For 11 crystals of space group C2/m, the band gap and transverse speed of sound were calculated with PBEsol, using the unnamed plane-wave code, and are collected in the following table. The column with the mean atomic mass is given by the formula alone and is not a calculated result.

| crystal | band gap (eV) | mean atomic mass (u) | transverse speed of sound (km/s) |
|---|---|---|---|
| HfCu2Se3 | 0.37 | 90 | 1.874 |
| Mg6TeSe5 | 1.36 | 56 | 3.076 |
| GdGa3O6 | 2.31 | 46 | 3.106 |
| ZnCdHgO3 | 0.19 | 71 | 1.405 |
| InCu7O4 | 0.27 | 52 | 1.069 |
| HfZn3Al2Ga | 0.00 | 71 | 2.807 |
| Ti2CrN3 | 0.00 | 32 | 5.588 |
| AlInCu2O4 | 0.92 | 42 | 3.057 |
| TaW6 | 0.00 | 183 | 2.770 |
| Al5Ni | 0.00 | 32 | 3.511 |
| Ba2SrSi6 | 0.00 | 59 | 3.082 |

The transverse speed of sound ranges from 1.069 km/s for InCu7O4 to 5.588 km/s for Ti2CrN3. A tendency can be seen for the transverse speed of sound to be lower where the mean atomic mass is higher. An exception is seen with HfZn3Al2Ga and InCu7O4: HfZn3Al2Ga has the higher mean atomic mass (71 u against 52 u), yet its transverse speed of sound (2.807 km/s) is higher than that of InCu7O4 (1.069 km/s). A further exception is found for TaW6 and ZnCdHgO3: TaW6 has the higher mean atomic mass (183 u against 71 u), yet its transverse speed of sound is higher than that of ZnCdHgO3 (2.770 km/s against 1.405 km/s). A mean transverse speed of sound of 2.000 km/s is found for the 3 crystals that contain copper, compared with 3.168 km/s for the rest.